We ran PBE+U calculations in VASP 6.6.1 on 10 crystals of space group R-3m and collected their band gap on the k-point mesh, net spin moment per atom and volume per atom in the table below. Gaps under 0.1 eV are given as zero.

| crystal | gap on the k-point mesh (eV) | net moment per atom (μB) | volume per atom (Å³) |
|---|---|---|---|
| VTl3F6 | 2.56 | 0.00 | 20.67 |
| Cs4SrFe3F12 | 3.36 | 0.20 | 19.22 |
| K2NiSe2O6 | 4.20 | 0.00 | 15.34 |
| MnRe6Pb2O18 | 0.00 | 0.28 | 13.59 |
| Mn3Cu2TeO8 | 0.00 | 0.93 | 12.18 |
| Na2HfCr3O8 | 0.00 | 0.57 | 12.14 |
| Na5Mn4FeO10 | 0.00 | 1.05 | 11.21 |
| Li2Mn3NiO8 | 1.32 | 0.00 | 10.21 |
| MgZn3Ni3O8 | 0.00 | 0.27 | 9.99 |
| Co4NiO5 | 2.33 | 0.00 | 9.70 |

Split the table in two: the 4 crystals that contain nickel average 0.07 μB in net spin moment per atom, and the rest average 0.51 μB. Crystals with a larger band gap on the k-point mesh tend to have a smaller net spin moment per atom, though this is a tendency and not a strict rule. For Cs4SrFe3F12 and Li2Mn3NiO8 the rule breaks down. The band gap on the k-point mesh is 3.36 eV for Cs4SrFe3F12 and 1.32 eV for Li2Mn3NiO8, while the net spin moment per atom is 0.20 μB for Cs4SrFe3F12 and 0.00 μB for Li2Mn3NiO8, so the net spin moment per atom of Cs4SrFe3F12 is larger.